## Crystals of space group P-1 that contain nitrogen, computed lattice parameter b, density and lattice parameter c

The table holds calculated lattice parameter b, density and lattice parameter c of 9 crystals of space group P-1 that contain nitrogen. Method: r2SCAN+D4. Program: unnamed code.

```
crystal	b (Å)	density (g/cm³)	c (Å)
H6C14SN2OF2	7.90	1.67	11.5581
H3C4S2NO	5.47	1.78	10.6361
HC4BrN	6.04	2.50	11.0428
H3Se2C4NO	6.04	2.74	10.6172
Te2H3C4NO	6.86	3.46	11.5140
HgH4C3NCl2	8.07	3.54	10.0092
HgH4C3Br2N	8.36	4.05	10.3807
HgH4C3I2N	8.50	4.27	10.9684
HgH4C3NF2	7.20	4.47	8.5377
```

Where the lattice parameter c is larger, the density is mostly lower. Te2H3C4NO and H3C4S2NO break the trend. The lattice parameter c is larger for Te2H3C4NO (11.5140 Å) than for H3C4S2NO (10.6361 Å). The density is higher for Te2H3C4NO (3.46 g/cm³) than for H3C4S2NO (1.78 g/cm³). 4 crystals contain mercury. Their mean density is 4.08 g/cm³. For the others it is 2.43 g/cm³.